The following table gives ionisation energy and minimum direct gap for 10 films that contain oxygen. Each value is a calculated one. The method is rSCAN, and the program is VASP. All structures were first relaxed with PBE. The calculations here used those structures.

| crystal | crystal structure | film | ionisation energy (eV) | minimum direct gap (eV) |
|---|---|---|---|---|
| LiO(11-20) | P6_3/mmc | 7.9 Å | 4.901 | 2.364 |
| ZnBeO2(11-20) | P3m1 | 5.9 Å | 6.461 | 3.019 |
| Y2O3(010) | Pbcn | 5.8 Å | 5.684 | 3.222 |
| TiSiO4(010) | Cmmm | 12.7 Å | 8.103 | 1.423 |
| MgO(10-10) | P6_3/mmc | 9.1 Å | 5.611 | 3.574 |
| BaWO4(001) | I4_1/a | 12.9 Å | 7.311 | 4.815 |
| SiGeO4(100) | Cmmm | 12.3 Å | 8.520 | 3.181 |
| HfO2(010) | Pca2_1 | 5.1 Å | 7.609 | 4.005 |
| ZrTiO4(100) | – | 8 Å, O at the surface | 7.192 | 3.549 |
| MgZnO2(11-20) | R-3m | 9.1 Å | 5.130 | 1.543 |

The minimum direct gap ranges from 1.423 eV for TiSiO4(010) to 4.815 eV for BaWO4(001). The ionisation energy and the minimum direct gap appear unrelated in this table.